# Calculated formation energy and mean nearest-neighbour distance in crystals of space group P6_3/mmc

Calculations with PET-OMat-S in UPET gave formation energy and mean nearest-neighbour distance for 9 crystals of space group P6_3/mmc. The table collects the results. Unlike the other columns, the mean atomic mass follows directly from the formula.

| crystal | formation energy (eV/atom) | mean atomic mass (u) | mean nearest-neighbour distance (Å) |
|---|---|---|---|
| Zr4AlN3 | -1.48 | 54.24 | 2.3700 |
| Nb2CS | -0.82 | 57.47 | 2.3242 |
| AlCuS2 | -0.72 | 38.66 | 2.2156 |
| Hf2PbC | -0.66 | 144.05 | 2.5054 |
| TiZnSn | -0.10 | 77.32 | 2.7565 |
| TaPbTe3 | -0.10 | 154.19 | 2.9655 |
| Hf3Ta2Si | 0.05 | 154.24 | 2.6500 |
| Co2Sn | 0.14 | 78.86 | 2.5208 |
| MnCoPb | 0.37 | 107.02 | 2.6438 |

The mean nearest-neighbour distance is largest for TaPbTe3 (2.9655 Å). It is smallest for AlCuS2 (2.2156 Å). The mean nearest-neighbour distance and the mean atomic mass tend to rise together in this table. The tendency fails for TiZnSn and Hf2PbC. The mean nearest-neighbour distance is 2.7565 Å for TiZnSn and 2.5054 Å for Hf2PbC. The mean atomic mass is 77.32 u for TiZnSn and 144.05 u for Hf2PbC, so that of TiZnSn is lower. The crystals Hf3Ta2Si and MnCoPb have nearly the same mean nearest-neighbour distance, 2.6500 Å and 2.6438 Å. Their mean atomic mass differs clearly, with 154.24 u for Hf3Ta2Si and 107.02 u for MnCoPb.